# Computed densities of crystals of the NiAs type that contain antimony

We calculated the densities of 10 crystals of the NiAs type that contain antimony with MACE-MPA-0, using MACE 0.3.16, and collected the results in the table below. Unlike the other columns, the mean atomic mass is simply worked out from the formula.

```
crystal  mean atomic mass (u)  density (g/cm³)
AlSb                       74              5.2
CrSb                       87              6.8
FeSb                       89              8.3
NiSb                       90              8.4
GeSb                       97              6.4
MoSb                      109              8.4
PdSb                      114              9.0
TmSb                      145              8.1
WSb                       153             11.8
PtSb                      158             12.3
```

As a rule of thumb for this table, the higher the density, the higher the mean atomic mass, although the trend is not strict. One exception is NiSb compared with TmSb: NiSb has the higher density of the two (8.4 g/cm³ against 8.1 g/cm³), yet its mean atomic mass is lower (90 u against 145 u). The lower density of TmSb comes from the space its atoms take up. Its volume per atom is 29.651 Å³, against 17.749 Å³ for NiSb, which more than offsets the heavier atoms. We can follow one group of the periodic table in the series CrSb 6.8 g/cm³, MoSb 8.4 g/cm³, WSb 11.8 g/cm³. With each step down, the density rises. The highest density in the table belongs to PtSb (12.3 g/cm³), and the lowest to AlSb (5.2 g/cm³).